# Crystals of space group R-3m: density and band gap

For 8 crystals of space group R-3m, the table gives density and band gap. The values come from PBEsol calculations run in the unnamed code. The mean atomic mass is not a calculated result. It follows from the formula.

```json
[
  {"crystal": "Na2ClF", "mean atomic mass (u)": 25.1, "density (g/cm³)": 2.46, "band gap (eV)": 4.18},
  {"crystal": "Na2BrF", "mean atomic mass (u)": 36.2, "density (g/cm³)": 3.20, "band gap (eV)": 3.01},
  {"crystal": "NiCuSi4", "mean atomic mass (u)": 39.1, "density (g/cm³)": 4.69, "band gap (eV)": 0.00},
  {"crystal": "Mg2GaIn3O8", "mean atomic mass (u)": 42.2, "density (g/cm³)": 5.73, "band gap (eV)": 1.97},
  {"crystal": "Na2IF", "mean atomic mass (u)": 48.0, "density (g/cm³)": 3.62, "band gap (eV)": 1.75},
  {"crystal": "ZrTiGe2", "mean atomic mass (u)": 71.1, "density (g/cm³)": 6.45, "band gap (eV)": 0.00},
  {"crystal": "Cs2Sn2O3", "mean atomic mass (u)": 78.7, "density (g/cm³)": 5.12, "band gap (eV)": 0.86},
  {"crystal": "NbIn", "mean atomic mass (u)": 103.9, "density (g/cm³)": 8.49, "band gap (eV)": 0.00}
]
```

On the whole, density runs against band gap: where the band gap is larger, the density tends to be lower. Compare Mg2GaIn3O8 with NiCuSi4. Mg2GaIn3O8 has the larger band gap, 1.97 eV against 0.00 eV, and still its density of 5.73 g/cm³ is higher than the 4.69 g/cm³ of NiCuSi4. The series Na2ClF 4.18 eV, Na2BrF 3.01 eV, Na2IF 1.75 eV replaces one element by the next one down its group. The band gap drops at each step. For the 3 entries that contain sodium, the mean band gap comes to 2.98 eV, while the rest come to 0.57 eV.